Calculated Debye temperature and effective hole mass for crystals of space group Cm that contain oxygen

We calculated Debye temperature and effective hole mass for 9 crystals of space group Cm that contain oxygen. The method was PBEsol and the program was the unnamed code. The results are collected in the table below.

| crystal | elastic Debye temperature (K) | hole mass (mₑ) |
|---|---|---|
| ZrHfGe2O8 | 451.9 | 2.6 |
| Sc2SiSnO7 | 497.0 | 2.1 |
| NbVMn2O7 | 395.9 | 1.2 |
| La2SiGeO7 | 324.5 | 1.5 |
| ZrTiPb2O6 | 281.8 | 0.5 |
| LuY3O6 | 379.7 | 0.9 |
| TaNbAl2O8 | 565.6 | 2.8 |
| MgZn3Cd2O6 | 325.1 | 0.5 |
| Zn2AlAgSO3 | 326.0 | 2.4 |

Most crystals with a larger effective hole mass also have a higher Debye temperature. This is a tendency, not a strict rule. La2SiGeO7 and LuY3O6 go against this tendency. La2SiGeO7 has the larger effective hole mass of the two (1.5 mₑ and 0.9 mₑ), but its Debye temperature of 324.5 K is lower than that of LuY3O6, which is 379.7 K. The Debye temperature is highest for TaNbAl2O8 (565.6 K) and lowest for ZrTiPb2O6 (281.8 K). It is worth remembering that some of these crystals exist only on paper. Calculations of this kind cannot show whether all of them can be made.